Listed here are the volume per atom, band gap, lattice parameter c and density of 10 crystals of space group P-4m2 that contain antimony, each value calculated with revTPSS in VASP.

```
crystal  volume per atom (Å³)  band gap (eV)   c (Å)  density (g/cm³)
In2SbP                  30.31           0.00  6.2440             5.24
In2SbAs                 31.75           0.00  6.3282             5.57
GaInSb2                 31.91           0.00  6.3548             5.57
AlBSb2                  23.52           0.00  5.8813             4.97
Ga2SbP                  24.25           0.20  5.7993             5.00
GaAlSb2                 29.09           0.52  6.1338             4.85
Al2SbP                  24.70           0.64  5.8372             3.47
B2SbAs                  15.80           0.68  5.0352             5.74
InAlSb2                 32.11           0.71  6.3496             4.98
Al2SbAs                 26.12           0.77  5.9358             3.98
```

The volume per atom tends to grow with the lattice parameter c, with some exceptions. I note GaInSb2 and InAlSb2 as one departure from the rule. The lattice parameter c of GaInSb2 (6.3548 Å) is larger than that of InAlSb2 (6.3496 Å), and still its volume per atom, 31.91 Å³, is smaller than 32.11 Å³. Separating out the 4 crystals that contain indium gives a mean volume per atom of 31.52 Å³ for them and 23.91 Å³ for the rest.